This table holds calculated refractive index and effective electron mass for 11 crystals of space group P4mm. The method was PBE, and the program was VASP.

| crystal | long-wavelength refractive index | electron mass (mₑ) |
|---|---|---|
| BaCa2AsP | 2.54 | 0.312 |
| SrTiO3 | 2.45 | 0.606 |
| BaTiO3 | 2.41 | 0.648 |
| K2Ca2AsP | 2.39 | 0.255 |
| RbTaO3 | 2.25 | 0.431 |
| Pb2BrClF2 | 2.19 | 0.452 |
| KNaLi2Se2 | 2.07 | 0.259 |
| CsNaHI | 1.68 | 0.467 |
| KNaHI | 1.67 | 0.409 |
| RbNaHI | 1.67 | 0.430 |
| CsRbICl | 1.57 | 0.400 |

At the ends of the refractive index range stand CsRbICl, with 1.57, and BaCa2AsP, with 2.54. In these data, refractive index does not follow effective electron mass in any clear way. The refractive index averages 1.65 among the 4 crystals that contain iodine and 2.33 among the rest. RbTaO3 and RbNaHI have nearly the same effective electron mass, 0.431 mₑ and 0.430 mₑ, but clearly different refractive indices, 2.25 and 1.67.